For this report I calculated the maximum atomic spin moment and gap between filled and empty levels of 10 point defects in crystals that contain arsenic, using HSEsol in VASP, and the results are gathered in the table below. All structures had first been relaxed with PBEsol, and these relaxed structures were then used for the calculations.

| crystal | crystal structure | defect | max. spin moment of an atom (μB) | gap between filled and empty levels (eV) |
|---|---|---|---|---|
| GaInAs2 | R3m | Ga-on-As antisite (next to 1 Ga and 3 In), cell of 28 atoms | 0.000 | 0.000 |
| TiAsCl | – | Cl vacancy, sheet, cell of 35 atoms | 0.077 | 0.510 |
| MoAsBr | – | S-doped, sheet, cell of 36 atoms | 0.158 | 0.431 |
| Ca2AsCl | P3m1 | Ca vacancy (4-fold site), +1.5% biaxial strain in the (0001) plane, cell of 35 atoms | 0.244 | 0.839 |
| CsY2AsC | P4mm | P-doped, cell of 30 atoms | 0.099 | 0.294 |
| In6AsP5 | C222 | 10% Ge | 0.189 | 0.000 |
| Al2AsP | P3m1 | H interstitial, cell of 37 atoms | 0.051 | 0.120 |
| InAs | wurtzite | O-doped, −2% biaxial strain in the (0001) plane, cell of 36 atoms | 0.041 | 0.000 |
| As2Se3 | – | As vacancy, sheet, cell of 29 atoms | 0.366 | 1.140 |
| K4ZnAs2 | R-3m | Li interstitial, cell of 29 atoms | 0.014 | 0.000 |

In most cases a larger maximum atomic spin moment goes with a larger gap between filled and empty levels. In6AsP5 with 10% Ge and the Cl vacancy in TiAsCl are a case where the tendency fails, since In6AsP5 with 10% Ge has the larger maximum atomic spin moment (0.189 μB compared with 0.077 μB) but a gap between filled and empty levels that is smaller (0.000 eV compared with 0.510 eV).